Below are 13 films that contain silver with their work function, mean nearest-neighbour distance and surface energy, each calculated in Quantum ESPRESSO using PBE.

| crystal | crystal structure | film | work function (eV) | mean nearest-neighbour distance (Å) | surface energy (J/m²) |
|---|---|---|---|---|---|
| Zr2Ag(001) | I4/mmm | 18.2 Å | 3.72 | 3.02 | 2.30 |
| Ti2Ag(110) | I4/mmm | 10.4 Å | 3.84 | 2.78 | 1.85 |
| Mn2NiAg(110) | P4/mmm | 8.1 Å | 4.26 | 2.55 | 1.30 |
| AgAu2Pd(11-20) | P-6m2 | 4.3 Å | 4.96 | 2.77 | 1.10 |
| Al2CuAg(100) | Imm2 | 8.7 Å | 4.12 | 2.59 | 0.95 |
| Ag3Pd(100) | Pnnm | 10.0 Å | 4.56 | 2.84 | 0.90 |
| AlAg(100) | P2/m | 8.6 Å | 4.14 | 2.68 | 0.90 |
| AgAu(10-11) | R-3m | 10.1 Å | 4.77 | 2.87 | 0.84 |
| Ag3Au(111) | Cu3Au type | 4.8 Å | 4.82 | 2.93 | 0.74 |
| Ag2PdO2(010) | Immm | 6.8 Å | 5.01 | 2.15 | 0.72 |
| LiAg(001) | I4_1/amd | 6.0 Å | 3.28 | 2.76 | 0.69 |
| CuAgAu2Sn2(100) | Immm | 8.0 Å | 4.37 | 2.71 | 0.64 |
| InAgSn(010) | Cm | 10.6 Å | 4.04 | 3.00 | 0.44 |

The highest surface energy belongs to Zr2Ag(001) (2.30 J/m²), the lowest to InAgSn(010) (0.44 J/m²). The work function and the surface energy show no clear relation here.